### Computed density and volume per atom for crystals that contain silicon

We calculated the density and volume per atom of 9 crystals that contain silicon with GFN1-xTB, using tblite, and collect the results here. The mean atomic mass is included for reference and follows from the formula, not from any calculation.

```
crystal           density (g/cm³)  volume per atom (Å³)  mean atomic mass (u)
Si2Ge3C3 (R3m)               4.38                14.696                 38.76
Si6Ge2PbC5 (R3m)             4.46                15.455                 41.50
SiC (Pmma)                   2.88                11.561                 20.05
Si5Sn (P2_1/m)               3.07                23.341                 43.19
Si5SnC2 (Amm2)               3.55                16.544                 35.39
SiGe2C (Pmm2)                4.36                17.660                 46.34
SiGe4Sn3 (Cm)                5.21                26.860                 84.34
Si3C5 (P3m1)                 3.02                 9.930                 18.04
SiGe3 (P-6m2)                4.31                23.712                 61.49
```

In this table, SiGe4Sn3 has the largest volume per atom, at 26.860 Å³, and Si3C5 the smallest, at 9.930 Å³. If you sort the crystals by mean atomic mass, the volume per atom mostly increases along with it, though a few crystals break the pattern. Compare Si2Ge3C3 and Si5SnC2. The mean atomic mass is higher for Si2Ge3C3 (38.76 u against 35.39 u), but the volume per atom of Si2Ge3C3 is smaller (14.696 Å³ against 16.544 Å³), contrary to the trend. Averaged over the 6 crystals that contain carbon, the volume per atom is 14.308 Å³. For the rest of the table it is 24.638 Å³.